Crystals of space group I-4 that contain sulfur: minimum optical phonon frequency, lattice parameter a and band gap

The table lists the minimum optical phonon frequency, lattice parameter a and band gap of 7 crystals of space group I-4 that contain sulfur, calculated with PBE in CP2K.

```
crystal,min. optical phonon at Γ (cm⁻¹),a (Å),band gap (eV)
AuPS4,71.86,6.4579,0.00
AsPS4,31.03,5.9038,0.94
ScPS4,70.33,6.0174,1.46
YPS4,70.98,6.2923,1.72
ZnHgSiS4,52.22,5.7624,1.73
SiGeS4,102.04,5.6647,2.18
LiZnPS4,76.44,5.8159,2.62
```

Crystals with a larger band gap mostly have a smaller lattice parameter a. An exception appears with YPS4, whose band gap of 1.72 eV exceeds that of AsPS4 (0.94 eV). Its lattice parameter a, 6.2923 Å, is nevertheless larger than that of AsPS4, 5.9038 Å. The band gap is largest for LiZnPS4 and smallest for AuPS4, with values of 2.62 eV and 0.00 eV.